Using PET-OMat-S+D3(BJ) as implemented in UPET, the elastic constant C44 and elastic constant C11 were computed for 9 crystals of four elements. The table summarizes these values.

| crystal | structure | C44 (GPa) | C11 (GPa) |
|---|---|---|---|
| LiMg6InO8 | P4/mmm | 114 | 278.75 |
| Al4Sb2AsP | I-42m | 44 | 96.46 |
| LiGeBS4 | I-4 | 34 | 77.59 |
| BiSbSe2S | R3m | 20 | 69.09 |
| GaInCu2O4 | R-3m | 16 | 177.78 |
| YBiSe2S | R3m | 14 | 74.74 |
| LaScB2S6 | R-3 | 12 | 111.34 |
| V2Sn2SeS7 | P3m1 | 11 | 114.15 |
| ZnCdNCl | P3m1 | 3 | 82.51 |

The highest elastic constant C44 in the table belongs to LiMg6InO8 (114 GPa), while ZnCdNCl has the lowest (3 GPa). No clear connection between the elastic constant C44 and the elastic constant C11 can be seen among these crystals.